For 10 single layers that contain bromine, the energy above the bulk, band gap and mean nearest-neighbour distance were computed with rev-vdW-DF2, using VASP 6.6.1. The results are given in the table.

\begin{tabular}{lrrr}
\hline
crystal & energy above the bulk (J/m²) & band gap (eV) & mean nearest-neighbour distance (Å) \\
\hline
CrBiS2Br2 & 0.2 & 0.0 & 2.59 \\
FeCoPBr & 0.5 & 0.0 & 2.20 \\
Cr3CoS4Br4 & 0.3 & 0.0 & 2.37 \\
TiBrO & 0.2 & 0.0 & 2.21 \\
NiSBr & 0.3 & 0.0 & 2.30 \\
NiIBr & 0.3 & 0.2 & 2.61 \\
CrAsBr & 0.4 & 0.5 & 2.48 \\
Ag2IBr & 0.2 & 1.6 & 2.79 \\
AuBr & 0.2 & 1.8 & 2.51 \\
GeIBr & 0.2 & 2.3 & 2.90 \\
\hline
\end{tabular}

If we separate out the 3 crystals that contain iodine, their mean band gap comes to 1.4 eV, against 0.3 eV for the rest. Crystals with a larger band gap mostly have a larger mean nearest-neighbour distance as well, though this is a tendency and not a strict rule. Compare CrAsBr with CrBiS2Br2. Although CrAsBr has the larger band gap (0.5 eV versus 0.0 eV), its mean nearest-neighbour distance of 2.48 Å is smaller than the 2.59 Å of CrBiS2Br2.